Calculated maximum atomic spin moment, maximum shift of a host atom, gap between filled and empty levels and outward shift of the neighbours for aluminium vacancies in crystals that contain nitrogen

We calculated the maximum atomic spin moment, maximum shift of a host atom, gap between filled and empty levels and outward shift of the neighbours for 10 aluminium vacancies in crystals that contain nitrogen, using PBEsol in VASP, and collected the results in the table that follows.

```
crystal     crystal structure                                                                               defect  max. spin moment of an atom (μB)  max. shift of a host atom (Å)  gap between filled and empty levels (eV)  mean outward shift of neighbours (Å)
Al3BN4                  P-42m  Al vacancy (site 1 of 2), +2.4% biaxial strain in the (001) plane, cell of 31 atoms                               0.4                           0.20                                      0.40                                 0.183
La3Al3N2O6                 Cm                                           Al vacancy (4-fold site), cell of 27 atoms                               0.8                           0.84                                      0.00                                 0.431
ScAl6GaN8                C2/m                                           Al vacancy (site 2 of 3), cell of 47 atoms                               0.1                           0.16                                      0.00                                 0.132
AlIn2N3                  P3m1                                                         Al vacancy, cell of 23 atoms                               0.5                           0.36                                      0.00                                 0.350
AlN               zinc blende                                                         Al vacancy, cell of 31 atoms                               0.4                           0.21                                      0.65                                 0.205
Al5GaN6                  P3m1                                           Al vacancy (site 4 of 5), cell of 47 atoms                               0.5                           0.24                                      0.13                                 0.209
Al4GaN5                   R3m                                           Al vacancy (site 2 of 4), cell of 39 atoms                               0.2                           0.26                                      0.00                                 0.238
GaAl3N4                Pmn2_1                                           Al vacancy (site 2 of 3), cell of 31 atoms                               0.3                           0.81                                      0.60                                 0.408
Al2GaInN4                  Pm                                           Al vacancy (site 1 of 2), cell of 31 atoms                               0.4                           0.37                                      0.00                                 0.326
Y3Al2InN6                P31m                                                         Al vacancy, cell of 35 atoms                               0.4                           0.54                                      0.21                                 0.381
```

In this table the outward shift of the neighbours and the gap between filled and empty levels don't show any clear relation to each other.